The table contains 7 crystals with the wurtzite structure together with their volume per atom, lattice parameter c and band gap, which were calculated with optB88-vdW in VASP.

| crystal | volume per atom (Å³) | c (Å) | band gap (eV) |
|---|---|---|---|
| BeO | 6.98 | 4.40 | 7.7 |
| BN | 5.96 | 4.22 | 5.4 |
| GaN | 11.69 | 5.24 | 1.8 |
| InP | 26.37 | 6.91 | 0.4 |
| VN | 10.71 | 5.48 | 0.0 |
| InAs | 29.50 | 7.18 | 0.0 |
| PtGe | 18.51 | 8.39 | 0.0 |

When the crystals were compared, those with a larger band gap mostly had a smaller lattice parameter c. The trend was broken by BeO and BN: although the band gap of BeO (7.7 eV) was larger than that of BN (5.4 eV), its lattice parameter c (4.40 Å) was larger than that of BN (4.22 Å).